The table below lists the density of states near the Fermi level and work function of 8 films with (0001) faces, calculated with PBEsol in SIESTA.

| crystal | crystal structure | film | DOS within 0.2 eV of the Fermi level (states/eV per atom) | work function (eV) |
|---|---|---|---|---|
| In2Ni2Ag(0001) | – | 11 Å, Ag at the surface | 0.57 | 3.70 |
| Ti6InPb(0001) | – | 10 Å, In at the surface | 1.32 | 3.98 |
| In3Ni2(0001) | – | 11 Å, In at the surface | 0.46 | 4.04 |
| Zr(0001) | hcp | 12.9 Å | 1.26 | 3.70 |
| Ni(0001) | hcp | 22.1 Å | 1.98 | 4.94 |
| GaRu3(0001) | P6_3/mmc | 8.6 Å | 1.36 | 4.69 |
| Au(0001) | P6_3/mmc | 16.7 Å | 0.30 | 5.27 |
| VSi2(0001) | – | 8 Å, V at the surface | 0.66 | 4.07 |

At the top of the density of states near the Fermi level range sits Ni(0001) with 1.98 states/eV per atom. At the bottom is Au(0001) with 0.30 states/eV per atom. There is no evident trend linking density of states near the Fermi level to work function in the data below.